The table below lists the calculated volume per atom, density and effective hole mass of 12 crystals that contain silicon. All values were obtained with r2SCAN in VASP. Not every crystal in this list is known to be obtainable, and calculations of this sort cannot decide the question. A few exist only on paper.

| crystal | volume per atom (Å³) | density (g/cm³) | hole mass (mₑ) |
|---|---|---|---|
| Si2Ge3SnN8 (Pm) | 12.27 | 4.88 | 1.4 |
| NbAlSi2O8 (I-4m2) | 9.69 | 4.34 | 1.8 |
| Sr3Si6N2O12 (P-3) | 12.82 | 3.67 | 2.2 |
| SiGeO4 (C222_1) | 14.34 | 3.18 | 2.6 |
| ZrHf2SiO8 (I-4m2) | 11.96 | 6.99 | 2.7 |
| Si5GeSn2 (Pm) | 23.82 | 3.93 | 0.1 |
| Mn2Cu4SiGeS8 (Pm) | 18.70 | 4.00 | 0.6 |
| SiO2 (Pbcn) | 7.66 | 4.34 | 1.0 |
| Si11Ge (C2) | 20.31 | 2.60 | 0.2 |
| Au2SiPbS4 (I222) | 24.14 | 6.51 | 0.6 |
| SiGe4SnC6 (Cm) | 12.34 | 5.71 | 0.4 |
| Zn2SiGeAs4 (Pc) | 22.03 | 5.00 | 0.2 |

The volume per atom does not appear to follow the density in any recognisable way here. The density of a crystal equals its mean atomic mass divided by its volume per atom. With the mass in u and the volume in Å³, multiplying the quotient by 1.6605 gives the density in g/cm³. The spread in density is bounded by Si11Ge, at 2.60 g/cm³, and ZrHf2SiO8, at 6.99 g/cm³.